Below are 14 crystals that contain gold with their density and mean nearest-neighbour distance. The values come from r2SCAN calculations in VASP. The mean atomic mass is not a calculated result. It follows from the formula.

```
crystal              mean atomic mass (u)  density (g/cm³)  mean nearest-neighbour distance (Å)
Na3Au (Fm-3m)                          66            4.645                               3.1371
Mg6AuPt (P-6m2)                        67            6.138                               2.8622
RbAuCl3 (C2/m)                         78            4.353                               2.5171
Ca3Au (Pnma)                           79            3.979                               3.0038
SmGa3Au (I-4m2)                       111            9.265                               2.6796
TiAuPd (Cmme)                         117           12.101                               2.6783
In3Au (Pm-3n)                         135            9.463                               2.9593
Au2Ge (cubic Laves)                   156           13.133                               2.9110
InAu (rock salt)                      156           11.259                               2.8435
AuSn (Cmmm)                           158           11.971                               2.9863
YAu2 (I4/mmm)                         161           12.803                               2.9907
CdAu3 (Cu3Au type)                    176           16.121                               2.9477
InAu3 (Fm-3m)                         176           15.805                               2.8877
AuPt2 (C2/c)                          196           20.276                               2.8012
```

In this table the density and the mean nearest-neighbour distance show no clear relation. The mean nearest-neighbour distance ranges from 2.5171 Å for RbAuCl3 to 3.1371 Å for Na3Au.